### Crystals of space group P3m1: bulk modulus and density

We tabulate the bulk modulus and density for 16 crystals of space group P3m1. Every entry was calculated. The method is PBE, and the program is GPAW 26.7.0.

| crystal | bulk modulus (GPa) | density (g/cm³) |
|---|---|---|
| CdHg2Te3 | 34.9 | 6.804 |
| ZnHg2SeS2 | 51.1 | 6.552 |
| AlGaBi2 | 37.8 | 6.420 |
| Cd2HgTe2Se | 37.8 | 6.175 |
| Ga2BiAs | 45.2 | 6.169 |
| AlBBiAs | 66.1 | 5.945 |
| InCuTe2 | 40.7 | 5.791 |
| Ge4SnC | 62.5 | 5.327 |
| Li3LaBiP | 44.8 | 5.210 |
| MgCd3Te4 | 35.3 | 5.096 |
| AlInSbAs | 49.1 | 4.738 |
| AlGa2SbAs2 | 57.2 | 4.663 |
| ScGaN2 | 151.2 | 4.445 |
| LiGaSeS | 52.3 | 4.266 |
| TiSi3C4 | 195.5 | 3.337 |
| ScAlN2 | 159.5 | 3.305 |

Crystals with a higher density mostly have a lower bulk modulus. This is a tendency, not a strict rule. Compare ZnHg2SeS2 with MgCd3Te4. The density is higher for ZnHg2SeS2, at 6.552 g/cm³ against 5.096 g/cm³. The bulk modulus of ZnHg2SeS2, 51.1 GPa, is nevertheless higher than that of MgCd3Te4, 35.3 GPa. TiSi3C4 has the highest bulk modulus in the table, at 195.5 GPa. CdHg2Te3 has the lowest, at 34.9 GPa.

With PBE, calculated volumes are usually slightly too large. This makes the densities slightly too low.